A table of outward shift of the neighbours, defect formation energy and maximum gap near the Fermi level for point defects in crystals that contain germanium

The table below lists the outward shift of the neighbours, defect formation energy and maximum gap near the Fermi level of 9 point defects in crystals that contain germanium, calculated with LDA in the unnamed plane-wave code.

```
crystal       crystal structure                                               defect  mean outward shift of neighbours (Å)  defect formation energy (eV)  max. gap near the Fermi level (eV)
Ba3GeO5                  I4/mcm           Ba vacancy (8-fold site), cell of 35 atoms                                 0.144                           7.5                                3.69
Si5GeN8                     I-4    Ge-on-Si antisite (site 2 of 2), cell of 28 atoms                                 0.086                           2.5                                3.66
SiGe2SnO8                  C2/m  O vacancy (next to 2 Ge and 1 Sn), cell of 35 atoms                                -0.129                           4.5                                2.51
Tl4GeSnF12                P-3m1           F vacancy (next to 1 Sn), cell of 35 atoms                                -0.101                           4.6                                1.64
Si3Ge3N8                   Imm2            N vacancy (site 2 of 4), cell of 27 atoms                                 0.005                           3.6                                1.40
HfSi2GeSn2N8                 Pm            N vacancy (site 5 of 8), cell of 27 atoms                                -0.098                           2.1                                0.53
Si2Ge                        Cm    Ge-on-Si antisite (site 2 of 8), cell of 24 atoms                                 0.028                           0.0                                0.36
GeSnSeS3                   C2/m  S vacancy (next to 2 Ge and 1 Sn), cell of 23 atoms                                 0.097                           1.1                                0.28
Si7Ge8Sn                  F-43m    Ge-on-Si antisite (site 1 of 2), cell of 32 atoms                                 0.037                           0.0                                0.27
```

The largest outward shift of the neighbours in the table belongs to the Ba vacancy in Ba3GeO5 (0.144 Å), the smallest to the O vacancy in SiGe2SnO8 (-0.129 Å). Compare the outward shift of the neighbours and defect formation energy columns: no clear pattern links them. Averaged over the 5 crystals that contain tin, the outward shift of the neighbours is -0.039 Å. The remaining crystals average 0.066 Å.

The defects are neutral, and their energies are for atoms exchanged with the pure elements.